For 10 films with (010) faces, the work function and density of states near the Fermi level were obtained from RPBE calculations in GPAW and are collected in the following table. Prior to these calculations, all structures were relaxed at the PBEsol level.

| crystal | crystal structure | film | work function (eV) | DOS within 0.2 eV of the Fermi level (states/eV per atom) |
|---|---|---|---|---|
| PdPtSi2(010) | Pmn2_1 | 16.7 Å | 4.765 | 0.37 |
| TiIrO4(010) | Cmmm | 9.7 Å | 5.731 | 0.48 |
| LiB2C4(010) | Amm2 | 3.9 Å | 5.075 | 0.49 |
| WMo2Si6(010) | Immm | 7.8 Å | 4.376 | 0.51 |
| CoB(010) | – | 11 Å, B at the surface | 4.893 | 0.53 |
| TiWSi4(010) | Amm2 | 10.0 Å | 4.451 | 0.57 |
| InPt4Sb(010) | C2/m | 5.9 Å | 4.608 | 0.63 |
| AlCo3B2(010) | – | 11 Å, Al at the surface | 2.966 | 0.64 |
| MnFeCo2B4(010) | – | 8 Å, Mn at the surface | 4.397 | 0.68 |
| FeCoB2(010) | – | 8 Å, Fe at the surface | 4.289 | 0.76 |

Crystals with a larger work function tend to have a lower density of states near the Fermi level. This tendency does not hold for InPt4Sb(010) and WMo2Si6(010). Although InPt4Sb(010) has the larger work function of the two (4.608 eV against 4.376 eV), its density of states near the Fermi level, 0.63 states/eV per atom, is higher than that of WMo2Si6(010), 0.51 states/eV per atom. The density of states near the Fermi level ranges from 0.37 states/eV per atom for PdPtSi2(010) to 0.76 states/eV per atom for FeCoB2(010).